# Table of bulk modulus and minimum optical phonon frequency: crystals that contain germanium

Listed here are the bulk modulus and minimum optical phonon frequency of 16 crystals that contain germanium, as obtained from PET-OMat-S+D3(BJ) calculations run in UPET 0.3.1. The mean atomic mass column needs no calculation, since it follows from the formula alone.

```
crystal                bulk modulus (GPa)  min. optical phonon at Γ (cm⁻¹)  mean atomic mass (u)
GeSn2Se6 (C2/m)                      31.4                               51                  87.1
Ga3TlGe4Te4 (Cm)                     31.8                               29                 101.2
HfGeSn3Se5S5 (P3m1)                  35.9                               12                  77.5
GeSeS (P3m1)                         36.8                              137                  61.2
GeSnSb4Te8 (Cm)                      40.4                               36                 121.4
GeSnSeS3 (P3m1)                      40.8                               31                  61.1
GeSnSe3S (P3m1)                      42.3                               27                  76.7
SiGe5P6 (Cm)                         45.6                               75                  48.1
SrScGeH (P-6m2)                      54.1                              102                  51.6
MgGeAs2 (Pna2_1)                     56.7                               47                  61.7
ZnCu2GeSe4 (I-4)                     66.4                               54                  72.6
Ba6GeO8 (Fm-3m)                      76.0                               19                  68.3
ZnGeN2 (R3m)                        149.1                              120                  41.5
TiPdGe (half-Heusler)               153.4                              215                  75.6
Zr3Ge3N8 (Imm2)                     177.1                               94                  43.1
Si3Ge3N8 (P-6)                      202.2                              133                  29.6
```

The bulk modulus ranges from 31.4 GPa for GeSn2Se6 to 202.2 GPa for Si3Ge3N8. Crystals with a higher mean atomic mass mostly have a lower bulk modulus. Compare TiPdGe with SiGe5P6. The mean atomic mass of TiPdGe is higher (75.6 u against 48.1 u), while its bulk modulus is higher (153.4 GPa against 45.6 GPa), contrary to the tendency. If we separate the 3 crystals that contain nitrogen from the rest, their mean bulk modulus is 176.1 GPa, against 54.7 GPa for the rest. GeSnSe3S and TiPdGe have nearly the same mean atomic mass (76.7 u and 75.6 u) but clearly different bulk modulus (42.3 GPa and 153.4 GPa).